We start with a table of 10 crystals that contain oxygen. Its columns show the minimum optical phonon frequency, effective electron mass and volume per atom, each calculated with SIESTA at the revPBE level.

```json
[
  {"crystal": "HfGeO4 (Cmmm)", "min. optical phonon at Γ (cm⁻¹)": 123.5, "electron mass (mₑ)": 0.29, "volume per atom (Å³)": 11.64},
  {"crystal": "RbZr2InO6 (I-42m)", "min. optical phonon at Γ (cm⁻¹)": -133.1, "electron mass (mₑ)": 0.45, "volume per atom (Å³)": 14.05},
  {"crystal": "ScGaO3 (R32)", "min. optical phonon at Γ (cm⁻¹)": 157.0, "electron mass (mₑ)": 0.41, "volume per atom (Å³)": 11.30},
  {"crystal": "ZrHf3O8 (P-43m)", "min. optical phonon at Γ (cm⁻¹)": -136.9, "electron mass (mₑ)": 1.12, "volume per atom (Å³)": 11.39},
  {"crystal": "ScAlAg2O4 (P-3m1)", "min. optical phonon at Γ (cm⁻¹)": 39.3, "electron mass (mₑ)": 0.45, "volume per atom (Å³)": 13.10},
  {"crystal": "CaAg2O2 (C2/c)", "min. optical phonon at Γ (cm⁻¹)": 42.5, "electron mass (mₑ)": 0.83, "volume per atom (Å³)": 19.20},
  {"crystal": "Li2ScAlO4 (P-3m1)", "min. optical phonon at Γ (cm⁻¹)": -163.3, "electron mass (mₑ)": 0.46, "volume per atom (Å³)": 11.70},
  {"crystal": "LiBiO3 (R-3)", "min. optical phonon at Γ (cm⁻¹)": 82.3, "electron mass (mₑ)": 0.35, "volume per atom (Å³)": 13.85},
  {"crystal": "Zr2HfO6 (C2)", "min. optical phonon at Γ (cm⁻¹)": 19.1, "electron mass (mₑ)": 0.61, "volume per atom (Å³)": 25.54},
  {"crystal": "WO3 (Cmcm)", "min. optical phonon at Γ (cm⁻¹)": 73.5, "electron mass (mₑ)": 0.39, "volume per atom (Å³)": 14.51}
]
```

The minimum optical phonon frequency ranges from -163.3 cm⁻¹ for Li2ScAlO4 up to 157.0 cm⁻¹ for ScGaO3. Broadly speaking, where the effective electron mass is larger, the minimum optical phonon frequency is lower. Compared with RbZr2InO6, CaAg2O2 has the larger effective electron mass (0.83 mₑ against 0.45 mₑ), yet its minimum optical phonon frequency of 42.5 cm⁻¹ is higher than the -133.1 cm⁻¹ of RbZr2InO6. The 3 crystals that contain zirconium have a mean minimum optical phonon frequency of -83.6 cm⁻¹, while the rest have a mean of 50.7 cm⁻¹. Look out for any negative numbers in this table. By convention, a negative phonon frequency represents an imaginary one, and that means the structure is not stable as it stands.